The values in the table are computed ones: the density and volume per atom of 8 crystals of space group C222_1, from SevenNet-l3i5+D3(BJ) runs in SevenNet 0.13.0. The mean atomic mass in the table is not a result of the calculations but follows directly from the formula.

| crystal | density (g/cm³) | volume per atom (Å³) | mean atomic mass (u) |
|---|---|---|---|
| H2O | 1.2 | 8.449 | 6 |
| SiCO4 | 2.8 | 10.374 | 17 |
| SrMnO3 | 5.2 | 12.072 | 38 |
| BaTiO3 | 5.8 | 13.448 | 47 |
| SiGeO4 | 3.2 | 14.135 | 27 |
| SiSe2 | 3.7 | 28.003 | 62 |
| MgZnHgTe3 | 5.8 | 32.054 | 112 |
| SnSe2 | 4.5 | 34.197 | 92 |

Sorted from the largest volume per atom to the smallest volume per atom, the list starts with SnSe2 at 34.197 Å³ and ends with H2O at 8.449 Å³. The volume per atom and the mean atomic mass broadly move together here. Where the volume per atom is larger, the mean atomic mass is mostly higher too.

The tendency does not hold for SiGeO4 and SrMnO3. The volume per atom of SiGeO4 is larger, 14.135 Å³ compared with 12.072 Å³, but its mean atomic mass, 27 u, is lower than that of SrMnO3, 38 u. Of the crystals in the table, 5 contain oxygen. Their mean volume per atom is 11.696 Å³, while the others have a mean of 31.418 Å³.